Below are distance to the site's neighbours, density of states near the Fermi level and change in volume per atom for 6 selenium-doped crystals that contain sulfur. All numbers come from our own rVV10 calculations in the unnamed code.

```
crystal   crystal structure                      defect  mean distance to neighbours (Å)  DOS within 0.4 eV of the Fermi level (states/eV per atom)  change in volume (%)
ZrWTe2S2              P-6m2  Se-doped, cell of 24 atoms                             2.59                                                      0.517                −1.141
ReWTeS3              P2_1/m  Se-doped, cell of 24 atoms                             2.57                                                      0.406                 0.749
TiS2              CdI2 type  Se-doped, cell of 27 atoms                             2.59                                                      0.257                 0.799
NbSn2S6               P-3m1  Se-doped, cell of 36 atoms                             2.70                                                      0.263                 0.821
NbS2              CdI2 type  Se-doped, cell of 27 atoms                             2.64                                                      0.554                 0.970
TaS2                    R3m  Se-doped, cell of 24 atoms                             2.65                                                      0.517                 1.200
```

The table shows the distance to the site's neighbours mostly following the change in volume per atom: larger change in volume per atom, larger distance to the site's neighbours. Not every pair follows the pattern. For Se-doped ReWTeS3 and Se-doped ZrWTe2S2, the changes in volume per atom are 0.749 % and −1.141 %, so Se-doped ReWTeS3 has the larger change in volume per atom, yet the distances to the site's neighbours are 2.57 Å and 2.59 Å, and the distance to the site's neighbours of Se-doped ReWTeS3 is the smaller one.